Here we compare 9 films with (11-20) faces. We calculate their electron affinity and minimum direct gap with LDA, using SIESTA. All structures here are relaxed beforehand with PBE.

| crystal | crystal structure | film | electron affinity (eV) | minimum direct gap (eV) |
|---|---|---|---|---|
| Ga5SbAs2P2(11-20) | R3m | 8.1 Å | 4.1 | 1.24 |
| AlInS3(11-20) | R3c | 9.5 Å | 5.0 | 1.20 |
| SiGe5(11-20) | P3m1 | 4.0 Å, H-capped | 3.2 | 2.17 |
| YAgF4(11-20) | R-3m | 4.0 Å | 4.1 | 2.88 |
| CdHgS2(11-20) | P3m1 | 4.2 Å | 4.1 | 2.09 |
| ScAlO3(11-20) | R3c | 7.7 Å | 3.3 | 3.60 |
| GaInSbAs(11-20) | R3m | 4.4 Å | 3.8 | 1.50 |
| Al4C3(11-20) | R-3m | 5.0 Å | 4.6 | 0.38 |
| SiGe(11-20) | R-3m | 6.0 Å, H-capped | 3.4 | 1.39 |

The electron affinity is largest for AlInS3(11-20) and smallest for SiGe5(11-20): 5.0 eV against 3.2 eV. On the whole, the crystals with the larger electron affinity have the smaller minimum direct gap. YAgF4(11-20) and SiGe(11-20) break the tendency. The electron affinity is larger for YAgF4(11-20) (4.1 eV, against 3.4 eV), while the minimum direct gap is larger for YAgF4(11-20) (2.88 eV, against 1.39 eV). The 3 crystals that contain aluminium have a mean electron affinity of 4.3 eV, while the others average 3.8 eV.